We used VASP with PBEsol to calculate the density and lattice parameter a of 16 crystals of space group Pmmm that contain oxygen, and the table summarizes what came out.

```json
[
  {"crystal": "W2SiGeO8", "density (g/cm³)": 8.17, "a (Å)": 2.747},
  {"crystal": "HfTaNb2O8", "density (g/cm³)": 7.84, "a (Å)": 3.002},
  {"crystal": "SrZrRuPbO6", "density (g/cm³)": 7.45, "a (Å)": 4.006},
  {"crystal": "MgCd3O4", "density (g/cm³)": 7.21, "a (Å)": 3.236},
  {"crystal": "WMoO5", "density (g/cm³)": 6.50, "a (Å)": 3.784},
  {"crystal": "Zr3NbO8", "density (g/cm³)": 6.42, "a (Å)": 3.569},
  {"crystal": "BaCaZrHfO6", "density (g/cm³)": 6.41, "a (Å)": 4.123},
  {"crystal": "Ba4SrCdO6", "density (g/cm³)": 6.28, "a (Å)": 3.718},
  {"crystal": "BaSrTiSnO6", "density (g/cm³)": 6.23, "a (Å)": 4.030},
  {"crystal": "BaSrTiNbO6", "density (g/cm³)": 6.02, "a (Å)": 4.000},
  {"crystal": "ZrNb3O8", "density (g/cm³)": 5.76, "a (Å)": 3.017},
  {"crystal": "Zr2SiSnO8", "density (g/cm³)": 5.51, "a (Å)": 3.102},
  {"crystal": "Ti2GeSnO8", "density (g/cm³)": 5.41, "a (Å)": 2.986},
  {"crystal": "TiNb2VO8", "density (g/cm³)": 5.22, "a (Å)": 2.952},
  {"crystal": "Ti2SiSnO8", "density (g/cm³)": 4.99, "a (Å)": 2.935},
  {"crystal": "CsRbO2", "density (g/cm³)": 4.42, "a (Å)": 4.229}
]
```

Across the table, the lattice parameter a ranges from 2.747 Å for W2SiGeO8 to 4.229 Å for CsRbO2. We see no clear connection between the density and the lattice parameter a among these crystals. The mean lattice parameter a is 3.968 Å among the 4 crystals that contain barium and 3.297 Å among those that do not.

Calculations of this kind do not show whether all of these crystals can be made, and some of them exist only on paper.